Calculated transverse speed of sound and volume per atom of crystals of space group Amm2

Table entries give the transverse speed of sound and volume per atom for 15 crystals of space group Amm2. These values come from PET-OMAD-S calculations carried out in UPET.

```
crystal       transverse speed of sound (km/s)  volume per atom (Å³)
V6BC3                                     5.56                  9.04
HfTiSi4                                   3.88                 14.91
Sr2CaV2O7                                 4.04                 11.79
CsRbAg4I6                                 0.99                 38.08
Zn4Te2SeS                                 2.22                 24.25
TiTaNbN3                                  4.40                 10.27
In7Au4Sb                                  1.09                 23.59
Ti4NbW2MoSi8                              3.19                 14.55
Ag7Au2Sn3                                 0.89                 18.77
RbBC7                                     5.19                 13.74
Cu8SbAs3                                  1.86                 14.26
Ta2Ru3MoSi3                               3.19                 14.16
Al2In2SbAs2P                              2.45                 26.20
WGeO5                                     3.60                 12.42
NbWSi3Ge                                  4.01                 14.25
```

- The transverse speed of sound ranges from 0.89 km/s for Ag7Au2Sn3 to 5.56 km/s for V6BC3.
- In general, the volume per atom falls as the transverse speed of sound rises, though not in every case.
- Al2In2SbAs2P and Ag7Au2Sn3 run against this tendency. Al2In2SbAs2P has the higher transverse speed of sound (2.45 km/s against 0.89 km/s), yet its volume per atom is larger (26.20 Å³ against 18.77 Å³).
- The 3 crystals that contain antimony have a mean transverse speed of sound of 1.80 km/s. For the others, the mean is 3.43 km/s.